The table lists the maximum zone-centre phonon frequency without LO shift, volume per atom and minimum optical phonon frequency of 10 crystals of space group P6_3/mmc. All values come from calculations with PET-OMAD-S in UPET 0.3.1.

```
crystal,"max. phonon at Γ, no LO shift (cm⁻¹)",volume per atom (Å³),min. optical phonon at Γ (cm⁻¹)
AlAgO2,760.9,10.97,52
OsB2,698.8,8.94,130
GaC,607.1,12.41,-84
SiSn,434.4,26.83,38
LaSiGe,308.4,22.00,72
Mg3Pt2,275.6,19.63,44
Pd,228.7,14.57,52
Na3As,207.1,24.87,60
K3As,137.3,36.49,45
Rb3As,98.2,41.79,33
```

The volume per atom ranges from 8.94 Å³ for OsB2 to 41.79 Å³ for Rb3As. As a rule, the maximum zone-centre phonon frequency without LO shift is lower where the volume per atom is larger, with some exceptions. One exception involves SiSn and Pd. The volume per atom of SiSn (26.83 Å³) exceeds that of Pd (14.57 Å³), while its maximum zone-centre phonon frequency without LO shift (434.4 cm⁻¹) is higher than that of Pd (228.7 cm⁻¹). A mean volume per atom of 34.38 Å³ holds for the 3 crystals that contain arsenic, against 16.48 Å³ for the rest. In the series Na3As 24.87 Å³, K3As 36.49 Å³, Rb3As 41.79 Å³, one element moves down its group of the periodic table, and the volume per atom rises at each step. A negative value in the phonon table marks an imaginary frequency, and an imaginary frequency shows that the structure is not stable in this form.